These are calculated values, not measured ones: minimum direct gap and mean nearest-neighbour distance for 14 crystals of space group Pna2_1, computed with r2SCAN using VASP 6.6.1.

```
crystal  minimum direct gap (eV)  mean nearest-neighbour distance (Å)
CdSb2                        0.9                                 2.81
CdAs2                        1.2                                 2.48
MgGeAs2                      1.3                                 2.47
MgGeP2                       1.9                                 2.37
CdP2                         1.9                                 2.30
CdTiO3                       2.7                                 1.99
MgZnO2                       2.7                                 1.96
ScAlN2                       3.4                                 1.93
MnSiN2                       2.7                                 1.83
MgSiN2                       5.2                                 1.82
LiAlO2                       6.1                                 1.81
ZnSiN2                       4.2                                 1.81
Al2O3                        6.0                                 1.80
BeSiN2                       6.0                                 1.74
```

There is a tendency for the minimum direct gap to be smaller where the mean nearest-neighbour distance is larger. Compare LiAlO2 with Al2O3: at 1.81 Å against 1.80 Å, the mean nearest-neighbour distance of LiAlO2 is larger, while its minimum direct gap of 6.1 eV is larger than the 6.0 eV of Al2O3.